## Poisson's ratio and maximum zone-centre phonon frequency without LO shift of crystals of space group F-43m

The Poisson's ratio and maximum zone-centre phonon frequency without LO shift in this table came from PBEsol calculations run in the unnamed plane-wave code, one for each of the 10 crystals of space group F-43m.

```
crystal,Poisson's ratio,"max. phonon at Γ, no LO shift (cm⁻¹)"
TaVRuW,0.3235,275.9
LiInCo4Se8,0.3246,332.5
ZrMnIrGe,0.3414,225.9
TiNi4SiO8,0.3520,753.1
MnAlFeAu,0.3521,288.0
TiAlRuW,0.3618,330.1
Fe2NiSn,0.3675,246.7
Li2CdAg,0.3793,352.8
TiAlWMo,0.3980,336.9
LiCdAuSn,0.4303,254.9
```

LiCdAuSn stood out with the highest Poisson's ratio of the set, 0.4303, and TaVRuW with the lowest Poisson's ratio, 0.3235. The maximum zone-centre phonon frequencies without LO shift and Poisson's ratios in the table did not line up in any clear way.